**Table of density and mean nearest-neighbour distance for crystals that contain cadmium**

Calculations with PBE in SIESTA 5.4.2 provide the density and mean nearest-neighbour distance of 11 crystals that contain cadmium, which are given in the table below.

| crystal | structure | density (g/cm³) | mean nearest-neighbour distance (Å) |
|---|---|---|---|
| Na4Cd2CS2 | P4/mmm | 3.40 | 2.63 |
| CdZnS2 | Cm | 4.32 | 2.42 |
| Cd4Se3S | Cm | 5.14 | 2.63 |
| Cd4Te2SeS | R3m | 5.41 | 2.68 |
| BaCd2P2 | P-3m1 | 5.44 | 2.80 |
| MgZn4Cd3O8 | P3m1 | 5.63 | 2.02 |
| MgCd2MoO6 | I4/m | 6.14 | 2.02 |
| Cd5Se3S2 | C2/m | 6.43 | 2.76 |
| CdHg3S4 | Cm | 6.49 | 2.58 |
| Zn2Cd2SO3 | P4/mmm | 6.63 | 2.23 |
| CdRh2Ge3 | Fmm2 | 8.62 | 2.66 |

The density is highest for CdRh2Ge3, at 8.62 g/cm³, and lowest for Na4Cd2CS2, at 3.40 g/cm³. In this table, the density and the mean nearest-neighbour distance show no clear relation.